The longitudinal speed of sound and density given here for 16 crystals of the Cu3Au type were obtained by calculation, with LDA as the method and SIESTA 5.4.2 as the code.

\begin{tabular}{lrr}
\hline
crystal & longitudinal speed of sound (km/s) & density (g/cm³) \\
\hline
Fe3Sn & 5.5 & 9.32 \\
NiPd3 & 5.2 & 11.86 \\
TaFe3 & 5.8 & 12.55 \\
FeNi3 & 6.8 & 9.40 \\
MgAu3 & 3.5 & 15.35 \\
Mg3Sn & 5.0 & 3.72 \\
AgMo3 & 6.0 & 10.86 \\
NiPt3 & 4.7 & 19.56 \\
TaZn3 & 5.2 & 11.38 \\
ScSi3 & 6.9 & 3.63 \\
Mg3P & 5.9 & 2.35 \\
PtW3 & 5.1 & 20.48 \\
ScIr3 & 5.1 & 17.87 \\
GaAu3 & 3.3 & 16.61 \\
Au3Sn & 3.2 & 16.21 \\
Ni3Sn & 5.8 & 10.06 \\
\hline
\end{tabular}

Among all entries, ScSi3 shows the highest longitudinal speed of sound and Au3Sn the lowest longitudinal speed of sound, with values of 6.9 km/s and 3.2 km/s respectively. As a broad tendency, the crystals with a higher density are the ones with a lower longitudinal speed of sound, though not in every case. A counterexample appears with TaFe3 and Mg3Sn: with 12.55 g/cm³ against 3.72 g/cm³, TaFe3 has the higher density, and still its longitudinal speed of sound is higher, at 5.8 km/s compared with 5.0 km/s. A mean longitudinal speed of sound of 3.3 km/s is found for the 3 crystals that contain gold, and one of 5.6 km/s for the remaining crystals.